Table of lattice parameter a and density for crystals with the half-Heusler structure

The lattice parameter a and density were calculated for 13 crystals with the half-Heusler structure. The method is PET-OMat-S. The program is UPET 0.3.1. The calculations do not give the mean atomic mass. The formula does.

```
crystal  a (Å)  density (g/cm³)  mean atomic mass (u)
BaHF      6.30              4.2                    52
LiCdP     6.13              4.3                    50
MgInSb    7.10              4.8                    87
NiSiC     5.07              5.0                    33
AlGaCu    5.78              5.5                    53
SrCuSb    6.80              5.8                    91
VNiP      5.45              5.8                    47
MgAgSn    6.56              5.9                    84
PbClF     6.61              6.0                    87
ScCoTe    6.06              6.9                    77
TiRuTe    6.13              8.0                    92
CoCuPt    5.64             11.7                   106
HfGaAu    6.26             12.0                   148
```

The largest value of the density is 12.0 g/cm³, for HfGaAu. The smallest is 4.2 g/cm³, for BaHF. Crystals with a higher mean atomic mass mostly have a higher density. The tendency does not hold for MgInSb and VNiP. The mean atomic mass of MgInSb is higher (87 u, against 47 u for VNiP). Its density is lower (4.8 g/cm³, against 5.8 g/cm³). MgInSb is less dense than VNiP because its atoms take up more room. The volumes per atom are 29.80 Å³ and 13.47 Å³. This outweighs the heavier atoms of MgInSb.